For each of 11 films that contain selenium, the table shows the mean nearest-neighbour distance, ionisation energy, electron affinity and surface energy. These figures were computed with r2SCAN, using the unnamed code.

```
crystal               crystal structure    film  mean nearest-neighbour distance (Å)  ionisation energy (eV)  electron affinity (eV)  surface energy (J/m²)
Zn2CdHg3Se3S3(10-10)               P31m   6.2 Å                                 2.39                   6.188                    4.12                  0.283
ZnHgSe2(100)                     Pna2_1  14.3 Å                                 2.47                   5.730                    4.68                  0.253
Hg2SeS(11-20)                      P3m1   4.2 Å                                 2.49                   5.627                    4.05                  0.147
HfSe2(001)                       P2_1/c   9.9 Å                                 2.56                   5.545                    4.24                  0.674
HfCu2Se3(110)                      C2/m   7.5 Å                                 2.38                   5.402                    4.08                  0.533
Cd2Hg2Te3Se(11-20)                  R3m   6.9 Å                                 2.73                   5.378                    4.12                  0.228
GaCdSbSe(11-20)                     R3m   6.5 Å                                 2.54                   5.352                    4.18                  0.455
Ag2SnTe2Se(010)                  Cmc2_1  20.1 Å                                 2.68                   5.079                    4.64                  0.142
Pb7SeS6(100)                       C2/m   8.6 Å                                 2.73                   4.782                    3.83                  0.422
Pb2SeS(110)                        P4mm  18.4 Å                                 2.80                   4.630                    3.29                  0.206
HfGeSe(100)                      P4/nmm   7.4 Å                                 2.65                   4.629                    4.50                  1.239
```

As a rule here, the mean nearest-neighbour distance is smaller in crystals whose ionisation energy is higher. Cd2Hg2Te3Se(11-20) and HfGeSe(100) go against this. Although Cd2Hg2Te3Se(11-20) has the higher ionisation energy of the two (5.378 eV and 4.629 eV), its mean nearest-neighbour distance of 2.73 Å is larger than the 2.65 Å of HfGeSe(100). ZnHgSe2(100) and HfCu2Se3(110) form a further exception. For ZnHgSe2(100) the ionisation energy is 5.730 eV and for HfCu2Se3(110) it is 5.402 eV, so ZnHgSe2(100) has the higher ionisation energy. Even so, the mean nearest-neighbour distance of ZnHgSe2(100), 2.47 Å, is larger than that of HfCu2Se3(110), 2.38 Å. The mean nearest-neighbour distance ranges from 2.38 Å for HfCu2Se3(110) to 2.80 Å for Pb2SeS(110).